This table holds calculated maximum atomic spin moment and band gap for 10 crystals of three elements. The method was HSE03, and the program was VASP. Relaxation of the structures preceded these runs and used PBE. The column of mean atomic mass needs no calculation. The formula fixes it.

```
crystal         structure  max. spin moment of an atom (μB)  mean atomic mass (u)  band gap (eV)
NaCrO2               C2/m                               2.9                    27          4.275
NaCrSe2              C2/m                               3.2                    58          1.161
Al2FeF9             P-3m1                               4.4                    23          4.923
LaFeS3   cubic perovskite                               3.8                    58          0.000
V2Mn2O7              C2/m                               4.5                    29          1.132
Mn2P2O7              C2/m                               4.6                    26          4.199
MnSO4                Cmcm                               4.6                    25          4.706
SrRuO3   cubic perovskite                               1.4                    47          0.000
MnHgTe2             P-4m2                               4.4                   128          1.210
MnHgS2               P3m1                               4.5                    80          0.843
```

A larger band gap usually goes with a lower mean atomic mass in this table. The trend fails for MnHgTe2 against SrRuO3. Band gap: 1.210 eV and 0.000 eV. Mean atomic mass: 128 u and 47 u. The mean atomic mass of MnHgTe2 is higher despite the larger band gap.